Calculated values of surface energy, electron affinity and minimum direct gap are given below for 7 films that contain titanium. All were obtained with LDA in GPAW.

```
crystal          crystal structure    film  surface energy (J/m²)  electron affinity (eV)  minimum direct gap (eV)
TiO2(100)                     Pbcn   9.0 Å                  1.603                     5.6                    2.438
Hf3TiO8(010)                  Immm  10.0 Å                  1.361                     5.3                    2.299
Ti2Ni2SiGe(100)             Pmn2_1   3.6 Å                  2.386                     4.6                    0.155
TiSnO4(100)                  I-4m2   5.7 Å                  0.943                     4.5                    2.358
HfTiO4(100)                  I-4m2   5.8 Å                  1.045                     4.4                    2.816
Sr2TiSnO6(100)                I4/m   8.3 Å                  1.360                     4.1                    2.457
SrTiO3(100)                 I4/mcm   5.4 Å                  1.205                     2.6                    3.244
```

The electron affinity and the minimum direct gap tend to move in opposite directions, a larger electron affinity usually being accompanied by a smaller minimum direct gap. One departure from this is found for TiO2(100) compared with Ti2Ni2SiGe(100). The electron affinity is larger for TiO2(100) (5.6 eV against 4.6 eV), but the minimum direct gap is larger (2.438 eV against 0.155 eV). The electron affinity is largest for TiO2(100), with 5.6 eV, and smallest for SrTiO3(100), with 2.6 eV.